## Calculated formation energy and minimum direct gap for crystals of three elements

For this report, 18 crystals of three elements were studied. Their formation energy and minimum direct gap, as calculated with PBE in Quantum ESPRESSO 7.5, are shown in the table. The mean atomic mass in the table is not a result of the calculations. It follows directly from the formula of each crystal.

<table>
<tr><th>crystal</th><th>structure</th><th>formation energy (eV/atom)</th><th>mean atomic mass (u)</th><th>minimum direct gap (eV)</th></tr>
<tr><td>BaCu2Se2</td><td>I4/mmm</td><td>−0.85</td><td>84.5</td><td>0.450</td></tr>
<tr><td>Cd2SeS</td><td>Cm</td><td>−0.62</td><td>84.0</td><td>0.721</td></tr>
<tr><td>Sn3Se2O4</td><td>C2</td><td>−0.90</td><td>64.2</td><td>0.899</td></tr>
<tr><td>K5NaS3</td><td>P-62m</td><td>−0.90</td><td>35.0</td><td>1.416</td></tr>
<tr><td>LuInO3</td><td>I4/mcm</td><td>−2.14</td><td>67.6</td><td>1.620</td></tr>
<tr><td>CsPbBr3</td><td>cubic perovskite</td><td>−1.40</td><td>116.0</td><td>1.791</td></tr>
<tr><td>ZrTi3O8</td><td>P2/m</td><td>−3.08</td><td>30.2</td><td>1.992</td></tr>
<tr><td>GeSnO3</td><td>cubic perovskite</td><td>−0.92</td><td>47.9</td><td>2.443</td></tr>
<tr><td>Ba3WO6</td><td>Fm-3m</td><td>−2.57</td><td>69.2</td><td>2.727</td></tr>
<tr><td>Y2Ge2O7</td><td>Fd-3m</td><td>−2.57</td><td>39.6</td><td>3.238</td></tr>
<tr><td>ZrGeO4</td><td>P4/nbm</td><td>−2.49</td><td>38.0</td><td>3.550</td></tr>
<tr><td>Li6ZnO4</td><td>P4_2/nmc</td><td>−1.80</td><td>15.5</td><td>3.634</td></tr>
<tr><td>HfS2O6</td><td>Pa-3</td><td>−1.92</td><td>37.6</td><td>4.102</td></tr>
<tr><td>CaCdF4</td><td>P4/mmm</td><td>−3.05</td><td>38.1</td><td>4.227</td></tr>
<tr><td>LuY3O6</td><td>Cm</td><td>−3.52</td><td>53.8</td><td>4.353</td></tr>
<tr><td>YSc3O6</td><td>R3</td><td>−3.50</td><td>32.0</td><td>4.372</td></tr>
<tr><td>HfSiO4</td><td>F222</td><td>−2.99</td><td>45.1</td><td>4.846</td></tr>
<tr><td>Cs4RbF5</td><td>C2/m</td><td>−2.67</td><td>71.2</td><td>5.538</td></tr>
</table>

Among these crystals, the minimum direct gap is largest for Cs4RbF5 (5.538 eV) and smallest for BaCu2Se2 (0.450 eV). In most cases, a crystal with a larger minimum direct gap has a lower formation energy. An exception is HfS2O6: its minimum direct gap is larger than that of ZrTi3O8 (4.102 eV against 1.992 eV), yet its formation energy is higher (−1.92 eV/atom against −3.08 eV/atom). The same kind of deviation appears for GeSnO3 and LuInO3. The minimum direct gap of GeSnO3 is larger (2.443 eV against 1.620 eV), while its formation energy, −0.92 eV/atom, is higher than the value of −2.14 eV/atom for LuInO3. The 3 crystals that contain selenium have a mean minimum direct gap of 0.690 eV, while the others have a mean minimum direct gap of 3.323 eV.